I've put the Poisson's ratio, Young's modulus and minimum direct gap of 6 crystals of three elements into the table below. The figures come from PBE+D3(BJ) calculations run in SIESTA.

```
crystal,Poisson's ratio,Young's modulus (GPa),minimum direct gap (eV)
Na6BiSb (P-6m2),0.231,34,0.17
Mg3Ag2S4 (P-43m),0.399,33,1.32
ZnCdSe2 (P3m1),0.366,47,0.86
CdZnS2 (P3m1),0.349,63,1.57
MgSiN2 (P3m1),0.270,214,1.45
Cd2TeSe (R3m),0.386,32,0.30
```

If you compare two crystals, the one with the higher Young's modulus usually has the larger minimum direct gap as well. Na6BiSb goes against this: its Young's modulus is higher than that of Mg3Ag2S4 (34 GPa against 33 GPa), yet its minimum direct gap is smaller (0.17 eV against 1.32 eV). The minimum direct gap is largest for CdZnS2, at 1.57 eV, and smallest for Na6BiSb, at 0.17 eV.